This table covers 17 crystals of four elements. It shows mean nearest-neighbour distance, density and density of states near the Fermi level. These were computed with PBEsol, using VASP 6.6.1. The mean atomic mass is not a calculated result. It follows from the formula.

| crystal | structure | mean nearest-neighbour distance (Å) | density (g/cm³) | DOS within 0.2 eV of the Fermi level (states/eV per atom) | mean atomic mass (u) |
|---|---|---|---|---|---|
| MnFeNi5Pt | Immm | 2.4783 | 10.90 | 0.798 | 74.9 |
| SrMoSO2 | P4/mmm | 2.2374 | 5.38 | 0.497 | 49.5 |
| RbLaV2O6 | Fm-3m | 2.0759 | 6.22 | 0.327 | 42.2 |
| GaCdAgPt | F-43m | 2.7746 | 12.25 | 0.334 | 121.3 |
| ScTaZnRe | F-43m | 2.7670 | 12.16 | 0.636 | 119.4 |
| MnGaNiRh | Pmmm | 2.5441 | 9.36 | 0.405 | 71.6 |
| In2Au3Pd2Sb3 | P2/m | 2.7766 | 11.05 | 0.406 | 139.9 |
| Sr2ZrOsO6 | P4/mmm | 2.1692 | 6.99 | 0.332 | 55.3 |
| ZrHf2Cr2N5 | R3m | 2.1488 | 10.03 | 0.316 | 62.2 |
| Co3Mo3SiGe2 | P-6 | 2.3774 | 9.16 | 1.264 | 70.9 |
| Ni3RuSi2Ge2 | Pm | 2.3350 | 7.73 | 0.248 | 59.8 |
| PtIr3Ru2Si3 | Amm2 | 2.3599 | 14.16 | 0.772 | 117.6 |
| MnSnAsN | P3m1 | 2.0756 | 6.14 | 0.451 | 65.6 |
| PtIrSiGe | P2_1/m | 2.4247 | 13.34 | 0.153 | 122.0 |
| ZrTaAlC | P-6m2 | 2.3880 | 8.40 | 0.373 | 77.8 |
| Ga4InSb3N2 | R3m | 2.2561 | 5.92 | 0.219 | 78.7 |
| TaCo3Ru3Mo | P-4m2 | 2.6184 | 12.31 | 0.929 | 94.6 |

Mean nearest-neighbour distance and mean atomic mass tend to go together. Where the mean nearest-neighbour distance is larger, the mean atomic mass is usually higher too. The tendency does not hold for MnGaNiRh and PtIr3Ru2Si3. The mean nearest-neighbour distance is 2.5441 Å for MnGaNiRh and 2.3599 Å for PtIr3Ru2Si3. The mean atomic mass is 71.6 u for MnGaNiRh and 117.6 u for PtIr3Ru2Si3, so lower for MnGaNiRh. Co3Mo3SiGe2 and PtIr3Ru2Si3 have nearly the same mean nearest-neighbour distance: 2.3774 Å and 2.3599 Å. Their mean atomic mass differs clearly: 70.9 u against 117.6 u. The mean nearest-neighbour distance ranges from 2.0756 Å for MnSnAsN to 2.7766 Å for In2Au3Pd2Sb3.